For 7 point defects in crystals that contain sodium, the maximum atomic spin moment and gap between filled and empty levels listed here come from calculations with PBE0@PBE, carried out in GPAW. Before these calculations, the crystal structures had been relaxed with a different method, PBE.

```
crystal,crystal structure,defect,max. spin moment of an atom (μB),gap between filled and empty levels (eV)
NaAlO2,R-3m,"H interstitial, cell of 53 atoms",0.222,3.967
Na5AuSO2,P4/mmm,"Pb-doped, cell of 36 atoms",0.112,1.744
Na2CO3,C2/m,"B-doped, cell of 48 atoms",0.174,1.797
Na3Ag2F5,Immm,10% O,0.213,1.769
K2NaCl3,P-3m1,"Cd-doped, cell of 24 atoms",0.251,1.593
Na3ICl2,P-3m1,"H interstitial, +2.4% biaxial strain in the (0001) plane, cell of 25 atoms",0.179,3.159
NaLiC2,C2,"H interstitial, cell of 25 atoms",0.216,3.248
```

No consistent relation between the gap between filled and empty levels and the maximum atomic spin moment emerges from these values. The 3 crystals in the table that contain oxygen have a mean maximum atomic spin moment of 0.169 μB, compared with 0.215 μB for the rest.